# Calculated lattice parameter a, basal-plane Drude plasma energy and product of resistivity and mean free path, crystals of space group P-62m

Calculated values of lattice parameter a, basal-plane Drude plasma energy and product of resistivity and mean free path for 14 crystals of space group P-62m are given below. All runs used PBE in VASP 6.6.1.

```
crystal  a (Å)  basal-plane Drude plasma energy (eV)  resistivity × mean free path (×10⁻¹⁶ Ω m²)
RuRe5     4.80                                   5.6                                        7.10
Ru5Re     4.73                                   6.2                                        8.00
Li5Zn     5.04                                   5.4                                       11.13
Li5Mg     5.28                                   5.7                                       11.16
LiZn5     4.83                                   7.0                                       11.25
TiAl5     4.95                                   4.6                                       11.39
LiMg5     5.50                                   6.0                                       12.46
TaC       5.30                                   3.0                                       13.49
Ta2RuN3   5.17                                   3.2                                       14.93
Ti5Al     5.03                                   2.5                                       17.39
Ta2VN3    5.13                                   2.8                                       26.45
TaAs      6.52                                   2.6                                       26.70
Ta2NbN3   5.23                                   3.1                                       33.54
TaN       5.23                                   3.2                                       34.96
```

The basal-plane Drude plasma energy ranged from 2.5 eV for Ti5Al up to 7.0 eV for LiZn5. A higher basal-plane Drude plasma energy tended to go with a smaller product of resistivity and mean free path in this table.

LiZn5 and RuRe5 were one exception. Although LiZn5 had the higher basal-plane Drude plasma energy (7.0 eV, against 5.6 eV for RuRe5), its product of resistivity and mean free path of 11.25 ×10⁻¹⁶ Ω m² was larger than the 7.10 ×10⁻¹⁶ Ω m² of RuRe5. For the 6 crystals that contain tantalum, the mean basal-plane Drude plasma energy came to 3.0 eV. For the remaining crystals it came to 5.4 eV.